The following table holds calculated volume per atom, density and density of states near the Fermi level for 7 crystals of three elements. VASP 6.6.1 was used with TM for all of them.

| crystal | volume per atom (Å³) | density (g/cm³) | DOS within 0.2 eV of the Fermi level (states/eV per atom) |
|---|---|---|---|
| Zr4CN (Cmmm) | 16.49 | 6.56 | 0.6 |
| Sc2AsO (R-3m) | 15.34 | 4.89 | 0.4 |
| HfCu2P2 (P-3m1) | 14.80 | 8.25 | 0.1 |
| NbCo2Ag (Heusler) | 13.35 | 9.91 | 0.4 |
| LaCuO3 (cubic perovskite) | 11.39 | 7.30 | 0.2 |
| CuPdO2 (R-3m) | 11.09 | 7.56 | 0.8 |
| TiTa3C4 (Pm-3m) | 10.81 | 12.27 | 0.3 |

No crystal in the table has a volume per atom above that of Zr4CN, which is 16.49 Å³. No crystal has one below that of TiTa3C4, which is 10.81 Å³. As a rule, a larger volume per atom goes with a lower density in this table. An exception is HfCu2P2. Its volume per atom of 14.80 Å³ is larger than the 11.39 Å³ of LaCuO3. Its density of 8.25 g/cm³ is higher than the 7.30 g/cm³ of LaCuO3. The higher density of HfCu2P2 comes from its heavier atoms. On average they weigh 74 u, against 50 u in LaCuO3. This outweighs the larger volume per atom of HfCu2P2. Compare NbCo2Ag with CuPdO2. The volume per atom is 13.35 Å³ for NbCo2Ag and 11.09 Å³ for CuPdO2. NbCo2Ag thus has the larger volume per atom. Its density is nevertheless higher, with 9.91 g/cm³ versus 7.56 g/cm³. This is another exception. Why is NbCo2Ag denser than CuPdO2, although its volume per atom is larger? Density equals mean atomic mass divided by volume per atom. The mean atomic mass of NbCo2Ag is 80 u, against 50 u for CuPdO2. That difference accounts for the higher density.